## Band gap and effective electron mass of crystals of three elements

The table lists band gap and effective electron mass for 7 crystals of three elements. All values were calculated with PW91 in GPAW. Before these calculations, each structure was relaxed with PBEsol.

| crystal | structure | band gap (eV) | electron mass (mₑ) |
|---|---|---|---|
| BaTiS3 | P3m1 | 0.773 | 0.855 |
| NaLi2F3 | P2_1/m | 7.586 | 0.744 |
| AlCuO2 | Pna2_1 | 0.656 | 0.608 |
| Li2HCl | R-3m | 4.104 | 0.470 |
| CsMgCl3 | R-3m | 5.144 | 0.420 |
| HfZnO3 | R3c | 3.652 | 0.401 |
| MgZn2Se3 | I-4m2 | 1.673 | 0.129 |

The largest band gap belongs to NaLi2F3, at 7.586 eV. The smallest belongs to AlCuO2, at 0.656 eV. The band gap and the effective electron mass show no clear relation in this table.